### Calculated bulk modulus, minimum optical phonon frequency and density for crystals of space group I4/mmm that contain germanium

This log entry collects the bulk modulus, minimum optical phonon frequency and density of 8 crystals of space group I4/mmm that contain germanium, calculated at the MACE-MPA-0 level in MACE 0.3.16. Unlike the other columns, the mean atomic mass was not obtained from the calculations. It follows from the formula.

| crystal | bulk modulus (GPa) | min. optical phonon at Γ (cm⁻¹) | mean atomic mass (u) | density (g/cm³) |
|---|---|---|---|---|
| Ir2Si2Ge | 165.7 | -120.99 | 103 | 10.714 |
| Sc2Zn4FeGe2 | 91.5 | 70.57 | 61 | 5.856 |
| HoOs2Ge2 | 150.8 | 65.53 | 138 | 12.721 |
| TiTaGe | 153.2 | 108.47 | 100 | 9.639 |
| NbGe2 | 158.7 | 156.83 | 79 | 7.893 |
| TiVGe | 151.2 | 127.97 | 57 | 6.271 |
| ZrTiGe | 117.2 | 101.48 | 71 | 6.344 |
| Sc2Al4FeGe2 | 97.5 | 91.54 | 44 | 4.290 |

Set side by side, density and bulk modulus mostly move in the same direction, a higher density going with a higher bulk modulus. Not every pair follows the tendency. The density of HoOs2Ge2 is higher than that of NbGe2 (12.721 g/cm³ versus 7.893 g/cm³), while its bulk modulus of 150.8 GPa is lower than the 158.7 GPa of NbGe2. At the top of the range sits Ir2Si2Ge, with a bulk modulus of 165.7 GPa. Sc2Zn4FeGe2 is at the bottom with 91.5 GPa. Where the table lists a negative phonon frequency, read it as imaginary. Such a mode means that this form of the structure is not stable.